Below are the mean nearest-neighbour distance and formation energy of 6 crystals of four elements. They come from PBE+D3(BJ) calculations in GPAW.

| crystal | structure | mean nearest-neighbour distance (Å) | formation energy (eV/atom) |
|---|---|---|---|
| NbMo3Te4Se4 | P3m1 | 2.6221 | -0.5000 |
| Ti2NbWS8 | P-6m2 | 2.4285 | -1.1647 |
| NbWMo2S8 | Cm | 2.4055 | -1.0508 |
| Ta2Mo2Se3S5 | Pm | 2.4532 | -0.9529 |
| GaTlTeSe | P-3m1 | 2.6587 | -0.2091 |
| Nb4Te3Se2S3 | Pm | 2.5522 | -0.8285 |

The formation energy largely follows the mean nearest-neighbour distance. Crystals with a larger mean nearest-neighbour distance mostly show a higher formation energy. Ti2NbWS8 and NbWMo2S8 go against this trend. The mean nearest-neighbour distance of Ti2NbWS8 is larger (2.4285 Å against 2.4055 Å). Yet its formation energy is lower: -1.1647 eV/atom against -1.0508 eV/atom. The formation energy ranges from -1.1647 eV/atom for Ti2NbWS8 to -0.2091 eV/atom for GaTlTeSe. The 3 crystals that contain tellurium have a mean formation energy of -0.5125 eV/atom. The others have a mean of -1.0561 eV/atom.